### Summary of defect formation energy and outward shift of the neighbours across point defects in crystals that contain germanium

Calculated defect formation energy and outward shift of the neighbours for 11 point defects in crystals that contain germanium are tabulated here. Method: MACE-MPA-0, program: MACE.

```
crystal,crystal structure,defect,defect formation energy (eV),mean outward shift of neighbours (Å)
SiGe2Sn,P3m1,"Ge-on-Si antisite (next to 1 Ge and 3 Sn), cell of 32 atoms",-0.184,0.04
TaSi5Ge6,P-4m2,"Si-on-Ge antisite (site 1 of 3), cell of 24 atoms",-0.114,-0.04
Si5Ge3,Pmm2,"Si-on-Ge antisite (site 2 of 3), cell of 32 atoms",-0.028,-0.04
GeTe,Cm,"Ge-on-Te antisite, −1.6% biaxial strain in the (10-10) plane, cell of 32 atoms",0.910,-0.21
SiGe3Sn2,P3m1,"Sn vacancy (site 1 of 4), cell of 35 atoms",1.817,-0.47
SiGe15,Pm,"Ge vacancy (site 15 of 15), cell of 31 atoms",1.908,-0.29
Ge3C,P3m1,"Ge vacancy (next to 3 C), cell of 35 atoms",2.092,0.30
Si2Ge,Cm,"Si vacancy (site 3 of 8), cell of 23 atoms",2.846,0.18
In6PtGe2O9,Fm-3m,"O vacancy (14-fold site), cell of 35 atoms",2.918,0.00
Si2GeSnO8,Cmmm,"O vacancy (next to 1 O, 2 Si and 1 Sn), cell of 23 atoms",3.843,-0.23
SiGeSn2O8,Cmm2,"Sn vacancy (site 2 of 2), cell of 23 atoms",10.220,0.05
```

No clear link between the outward shift of the neighbours and the defect formation energy is visible here. The outward shift of the neighbours is largest for the Ge vacancy in Ge3C and smallest for the Sn vacancy in SiGe3Sn2, at 0.30 Å and −0.47 Å.